## Crystals that contain zinc, mean nearest-neighbour distance, density and band gap

Below are mean nearest-neighbour distance, density and band gap of 13 crystals that contain zinc, calculated with r2SCAN using GPAW 26.7.0. The mean atomic mass needs no calculation, just the formula.

```
crystal,structure,mean atomic mass (u),mean nearest-neighbour distance (Å),density (g/cm³),band gap (eV)
MgZn2S3,P3m1,41.87,2.3452,3.393,2.92
Mg2ZnO3,P-6m2,27.00,2.0071,4.033,2.48
KZnCO3F,P-6m2,26.21,1.6762,3.530,2.13
ZnCd3S4,P-43m,66.36,2.4203,4.649,1.72
CaZn2O3,P3m1,36.47,1.9962,4.471,1.63
Zn4TeS3,Cm,60.66,2.3697,4.686,1.42
ScZn2Se3F,P-6m2,61.66,2.5046,5.835,1.33
Cu2ZnSnS4,I-4,54.93,2.3267,4.592,0.49
MgZn2Se3,P-3m1,65.33,2.6739,5.594,0.26
ZnPbTe2,R-3m,131.94,2.9895,7.650,0.00
ZnCuO2,P4/mmm,40.23,2.1175,7.036,0.00
Zr3TiZn8,R3m,70.38,2.7031,7.272,0.00
LuTaZnPt,P4mm,154.09,2.8136,14.085,0.00
```

ZnPbTe2 has the largest mean nearest-neighbour distance (2.9895 Å), KZnCO3F the smallest (1.6762 Å). The mean nearest-neighbour distance and the mean atomic mass tend to move together: larger mean nearest-neighbour distance, higher mean atomic mass. One exception is MgZn2S3. Its mean nearest-neighbour distance is larger than that of Cu2ZnSnS4 (2.3452 Å vs 2.3267 Å), but its mean atomic mass is lower (41.87 u vs 54.93 u).